Computed minimum direct gap and ionisation energy for films with (110) faces

Each row of the table is one of 6 films with (110) faces, and the columns give the minimum direct gap and ionisation energy. These values were obtained by calculation with PBE+D4 in CP2K.

| crystal | crystal structure | film | minimum direct gap (eV) | ionisation energy (eV) |
|---|---|---|---|---|
| SrCaSbI(110) | P4/mmm | 6.6 Å | 0.9 | 3.95 |
| GaP(110) | zinc blende | 5.8 Å | 0.9 | 5.33 |
| CdSe(110) | – | 13 Å, Se at the surface | 1.2 | 5.75 |
| SrH2(110) | fluorite | 10.4 Å | 1.4 | 3.15 |
| RbH(110) | rock salt | 4.2 Å | 2.7 | 3.20 |
| CaSO4(110) | F-43m | 6.0 Å | 5.0 | 7.42 |

Plotting minimum direct gap against ionisation energy for these crystals would give no clear trend.